Below are 16 crystals that contain zirconium with their mean nearest-neighbour distances. We computed them with mBEEF, using VASP. Mean atomic masses come from the formulas, not from the calculations.

| crystal | mean nearest-neighbour distance (Å) | mean atomic mass (u) |
|---|---|---|
| ZrSiO4 (F-43m) | 1.669 | 31 |
| ZrSn3O8 (I-42m) | 2.024 | 48 |
| Zr3SnO8 (I-42m) | 2.035 | 43 |
| ZrO2 (P4_2/nmc) | 2.056 | 41 |
| Sr2ZrRuO6 (I4/m) | 2.128 | 46 |
| Zr2TiNbN2 (Amm2) | 2.141 | 59 |
| Zr2TiTaN2 (Amm2) | 2.142 | 73 |
| ZrO (P-62m) | 2.177 | 54 |
| BaSrZrPdO6 (F-43m) | 2.180 | 52 |
| SrZrO3 (I4/mcm) | 2.200 | 45 |
| Zr2C (R-3m) | 2.287 | 65 |
| ZrC (rock salt) | 2.348 | 52 |
| ZrHfTi2Si4 (Pm) | 2.511 | 60 |
| Zr2TaSi2 (P4/mbm) | 2.570 | 84 |
| Zr2NbSi2 (P4/mbm) | 2.576 | 66 |
| ZrTiSi (P-62m) | 2.658 | 56 |

Where the mean nearest-neighbour distance is larger, the mean atomic mass is usually higher too. Not all crystals follow this. ZrC has a larger mean nearest-neighbour distance than Zr2TiTaN2, 2.348 Å against 2.142 Å. Its mean atomic mass, 52 u, is still lower than the 73 u of Zr2TiTaN2. Of all crystals here, ZrTiSi has the largest mean nearest-neighbour distance (2.658 Å) and ZrSiO4 the smallest mean nearest-neighbour distance (1.669 Å).